### Table of densities for crystals of space group Cm

I calculated the densities of 12 crystals of space group Cm with vdW-DF-C09, using SIESTA, and collect the results in the table below. The mean atomic mass column requires no calculation, as it is determined by the formula of each crystal.

```
crystal          density (g/cm³)  mean atomic mass (u)
AlB3PN3                    2.538                  16.6
Si2Ge2C                    4.141                  42.7
In4BP5                     4.618                  62.5
Al2Ga2In4Sb3As5            5.103                  87.0
MgZnCd2Te4                 5.198                 103.1
SnSeS                      5.240                  76.6
Si3Sn4Pb                   5.272                  95.8
SnPb                       6.961                 163.0
Bi2Sb2Te3Se3               6.966                 128.1
NbWN2Cl2                   7.035                  62.6
GeSnBi4Te8                 7.442                 146.3
HfWN                      15.553                 125.4
```

On the whole, the mean atomic mass rises with the density: where the density is higher, the mean atomic mass is mostly higher too. I find a departure from this tendency in NbWN2Cl2 and MgZnCd2Te4. The density is 7.035 g/cm³ for NbWN2Cl2 and 5.198 g/cm³ for MgZnCd2Te4, so it is higher for NbWN2Cl2, yet the mean atomic mass of NbWN2Cl2, 62.6 u, is lower than the 103.1 u of MgZnCd2Te4.

Despite its heavier atoms, MgZnCd2Te4 has the lower density, because its atoms take up more room than those of NbWN2Cl2 (32.9 Å³ against 14.8 Å³ per atom). The crystals Bi2Sb2Te3Se3 and NbWN2Cl2 have nearly the same density, 6.966 g/cm³ and 7.035 g/cm³, yet their mean atomic masses differ clearly, 128.1 u against 62.6 u.